In the following table, 8 crystals that contain lithium are compared by their birefringence, formation energy and density, as calculated with PBE in VASP.

| crystal | structure | birefringence, extraordinary less ordinary index | formation energy (eV/atom) | density (g/cm³) |
|---|---|---|---|---|
| K2Li2HfTiN4 | I-42m | -0.676 | -0.8924 | 3.765 |
| SrLi3GaTe4 | P-43m | 0.000 | -0.7386 | 3.957 |
| BaLiF3 | cubic perovskite | 0.000 | -3.5082 | 5.106 |
| Li2ClF | P4/mmm | -0.035 | -2.2387 | 2.149 |
| Li4I3Cl | Pm-3m | 0.000 | -1.3847 | 3.672 |
| KLi2PS4 | I-42m | 0.008 | -0.9824 | 2.011 |
| LiAgI2O6 | P3 | -0.189 | -0.6341 | 4.565 |
| Li4InAg3S4 | P-43m | 0.000 | -0.6050 | 4.168 |

A trend linking the density to the birefringence cannot be discerned among these values. The highest birefringence belongs to KLi2PS4 (0.008), the lowest to K2Li2HfTiN4 (-0.676).